The table lists the maximum shift of a host atom and outward shift of the neighbours of 8 point defects in crystals that contain tellurium, calculated at the PBE+D3(BJ) level with VASP.

```
crystal	crystal structure	defect	max. shift of a host atom (Å)	mean outward shift of neighbours (Å)
InTe	P6_3/mmc	In vacancy, cell of 31 atoms	1.3	-0.727
GaIn3Te2Se2	P3m1	Ga-on-Te antisite (next to 3 In), cell of 32 atoms	0.4	-0.381
LaGaTe3	P3m1	La vacancy, cell of 34 atoms	0.9	-0.377
Bi2SbTe3	P3m1	Te vacancy (site 4 of 6), cell of 35 atoms	0.3	-0.271
Ti2Sn2TeS7	Pm	S vacancy (site 7 of 7), cell of 23 atoms	0.8	-0.039
Pt3TeSe2S3	Cm	Se-on-S antisite (site 2 of 3), cell of 27 atoms	0.0	0.025
TaMoTe2S2	P-6m2	Mo vacancy, cell of 23 atoms	0.1	0.044
TiPtTe2Se2	Pm	Se vacancy (next to 1 Pt and 2 Ti), cell of 23 atoms	0.2	0.121
```

Of all entries, the Se vacancy in TiPtTe2Se2 shows the largest outward shift of the neighbours, 0.121 Å, whereas the outward shift of the neighbours of the In vacancy in InTe, −0.727 Å, is the smallest. The data indicate an inverse tendency: where the maximum shift of a host atom is larger, the outward shift of the neighbours is mostly smaller. This tendency is not without exceptions. Although the Se vacancy in TiPtTe2Se2 has the larger maximum shift of a host atom (0.2 Å against 0.0 Å for the Se-on-S antisite in Pt3TeSe2S3), its outward shift of the neighbours of 0.121 Å is larger than that of the Se-on-S antisite in Pt3TeSe2S3, 0.025 Å. Crystals that contain sulfur, 3 in number, show a mean outward shift of the neighbours of 0.010 Å, whereas the others show a mean of −0.327 Å.